### Computed effective electron mass, effective hole mass and minimum direct gap for a set of crystals that contain selenium

The table lists the effective electron mass, effective hole mass and minimum direct gap of 6 crystals that contain selenium, calculated with PBE in VASP. Structures: relaxed with LDA prior to these calculations. Unlike the other columns, the mean atomic mass requires no calculation beyond the formula.

| crystal | structure | electron mass (mₑ) | mean atomic mass (u) | hole mass (mₑ) | minimum direct gap (eV) |
|---|---|---|---|---|---|
| MgZn3Be2Se6 | P31m | 0.161 | 59 | 0.387 | 2.301 |
| MgCd4SeS4 | I-4m2 | 0.152 | 68 | 0.402 | 1.352 |
| Cd4SnSeS4 | I-4m2 | 0.196 | 78 | 1.827 | 0.986 |
| Cd4HgSeS4 | I-4m2 | 0.087 | 86 | 0.218 | 0.735 |
| MgZn3Hg2Se6 | P31m | 0.080 | 91 | 0.223 | 0.714 |
| MgZn3Pb2Se6 | P31m | 0.395 | 92 | 0.454 | 0.712 |

Crystals with a larger effective electron mass tend to have a larger effective hole mass. An exception is MgZn3Be2Se6: its effective electron mass is larger than that of MgCd4SeS4 (0.161 mₑ against 0.152 mₑ), yet its effective hole mass is smaller (0.387 mₑ against 0.402 mₑ).